Ionisation energy and surface energy of films that contain oxygen

Here 12 films that contain oxygen appear with their ionisation energy and surface energy, each computed with PBE using GPAW 26.7.0.

```
crystal	crystal structure	film	ionisation energy (eV)	surface energy (J/m²)
SiO2(0001)	P3_221	18.4 Å	8.397	2.2
MgHf2O5(001)	Cmcm	10.5 Å	5.477	1.8
Al2O3(0001)	R-3c	10.9 Å	6.440	1.6
MgSiO3(001)	C2/m	22.2 Å	6.040	1.4
HfO2(001)	P2_1/c	5.2 Å	7.076	1.2
MgZnO2(010)	Cm	5.0 Å	5.638	1.1
TeO3(100)	Pnma	13.2 Å	8.915	1.1
Ba2LaNbO6(010)	C2/m	9.2 Å	5.011	1.0
ZrTiO4(001)	P2/c	10.3 Å	6.181	1.0
Y2O3(0001)	P-3m1	5.9 Å	6.353	0.7
TiSnPb2O6(010)	Amm2	12.0 Å	5.326	0.5
AlInO3(100)	C2/m	6.4 Å	6.710	0.4
```

The surface energy peaks at 2.2 J/m² for SiO2(0001) and bottoms out at 0.4 J/m² for AlInO3(100). The surface energy and the ionisation energy show no clear relation in this table.